Calculations with SevenNet-0 in SevenNet gave the mean nearest-neighbour distance and density of 12 crystals of two elements, which are collected in this table. The mean atomic mass was taken from the formula and was not calculated.

| crystal | structure | mean atomic mass (u) | mean nearest-neighbour distance (Å) | density (g/cm³) |
|---|---|---|---|---|
| GeO2 | fluorite | 35 | 2.084 | 6.23 |
| Y2O3 | Ia-3 | 45 | 2.272 | 4.89 |
| NiAs | NiAs type | 67 | 2.450 | 7.68 |
| Zn3Cu | P6_3/mmc | 65 | 2.647 | 7.84 |
| ZnSb | Pbca | 94 | 2.674 | 6.15 |
| WMo | P2/m | 140 | 2.708 | 14.42 |
| MgRh | CsCl type | 64 | 2.709 | 6.90 |
| TiRh | P4/mmm | 75 | 2.712 | 8.32 |
| TaPd | P4/nmm | 144 | 2.721 | 14.23 |
| In2Cu | I4/mmm | 98 | 2.860 | 7.83 |
| GeSn | NiAs type | 96 | 2.943 | 6.25 |
| CsCl | rock salt | 84 | 3.497 | 3.27 |

The mean nearest-neighbour distance tended to follow the mean atomic mass. Crystals whose mean atomic mass was higher generally showed a larger mean nearest-neighbour distance. WMo and CsCl went against this. With a mean atomic mass of 140 u, WMo exceeded CsCl, at 84 u, yet the mean nearest-neighbour distance of WMo was 2.708 Å and thus smaller than the 3.497 Å of CsCl. The largest mean nearest-neighbour distance in the table, 3.497 Å, was found for CsCl. The smallest, 2.084 Å, was found for GeO2.